What follows is a table of 10 crystals with the rock-salt structure together with their band gap, volume per atom and density. The values are not measured but calculated, using PBE+D4 as implemented in the unnamed plane-wave code. The column of mean atomic masses is derived from the formulae and does not depend on the calculations.

```
crystal  band gap (eV)  mean atomic mass (u)  volume per atom (Å³)  density (g/cm³)
RbCl              4.95                 60.46                  36.2             2.77
KBr               4.45                 59.50                  36.0             2.74
SnTe              0.09                123.16                  31.3             6.54
MgSe              1.83                 51.64                  20.2             4.25
CaO               3.65                 28.04                  13.8             3.37
NaH               3.85                 12.00                  13.8             1.45
CdO               0.00                 64.20                  13.2             8.08
NbC               0.00                 52.46                  11.1             7.86
NiO               2.06                 37.35                   9.1             6.79
VN                0.00                 32.47                   8.5             6.35
```

A tendency can be seen between the two properties, in that a larger band gap usually comes with a larger volume per atom. The tendency does not hold everywhere. Compared with SnTe, CaO has the larger band gap (3.65 eV against 0.09 eV) but a volume per atom that is smaller, 13.8 Å³ against 31.3 Å³. A mean volume per atom of 12.0 Å³ is found for the 3 crystals that contain oxygen, and of 22.4 Å³ for the rest. Among these crystals the volume per atom is largest for RbCl, at 36.2 Å³, and smallest for VN, at 8.5 Å³.